We look at 7 point defects in crystals that contain niobium in this table. The columns hold the defect formation energy, maximum shift of a host atom, density of states near the Fermi level and outward shift of the neighbours. Every value was calculated with VASP 6.6.1 using PBEsol.

```
crystal   crystal structure                                             defect  defect formation energy (eV)  max. shift of a host atom (Å)  DOS within 0.4 eV of the Fermi level (states/eV per atom)  mean outward shift of neighbours (Å)
TaNb3N4                  Cm         Nb vacancy (site 2 of 3), cell of 23 atoms                          3.58                          0.154                                                        0.2                                   0.1
TaNbC2                P-6m2                       Nb vacancy, cell of 31 atoms                          4.94                          0.097                                                        0.3                                   0.0
TiNbRuMo              F-43m                Ru-on-Ti antisite, cell of 32 atoms                          0.62                          0.033                                                        0.8                                   0.0
Ta2NbWC4               P3m1  Nb-on-Ta antisite (site 1 of 2), cell of 32 atoms                          0.04                          0.009                                                        0.3                                   0.0
Nb3Bi                 Pm-3n                       Nb vacancy, cell of 31 atoms                          2.15                          0.109                                                        0.7                                   0.0
Nb2WCN2                P3m1                  N-on-C antisite, cell of 24 atoms                         −1.17                          0.010                                                        0.1                                   0.0
NbMo                   Cmm2         Nb vacancy (site 3 of 3), cell of 23 atoms                          3.67                          0.064                                                        0.8                                   0.0
```

Which crystal has the largest maximum shift of a host atom? It is the Nb vacancy in TaNb3N4, at 0.154 Å. The smallest belongs to the Nb-on-Ta antisite in Ta2NbWC4, at 0.009 Å. The maximum shift of a host atom and the defect formation energy tend to rise together in this table. A crystal with a larger maximum shift of a host atom will most often have a higher defect formation energy. A few may break the pattern. Not every pair follows the trend. For the Nb vacancy in TaNb3N4 the maximum shift of a host atom is 0.154 Å and the defect formation energy is 3.58 eV. For the Nb vacancy in TaNbC2 they are 0.097 Å and 4.94 eV. So the Nb vacancy in TaNb3N4 has the larger maximum shift of a host atom, but its defect formation energy is lower. We see the same kind of exception for the Nb vacancy in Nb3Bi and the Nb vacancy in NbMo. The maximum shift of a host atom is larger for the Nb vacancy in Nb3Bi (0.109 Å) than for the Nb vacancy in NbMo (0.064 Å). The defect formation energy does not follow. It is lower for the Nb vacancy in Nb3Bi (2.15 eV) than for the Nb vacancy in NbMo (3.67 eV). The mean maximum shift of a host atom is 0.039 Å for the 3 crystals that contain carbon. It is 0.090 Å for the others in the table. We treat neutral defects only. Their energies assume the atoms come from, or go to, the pure elements.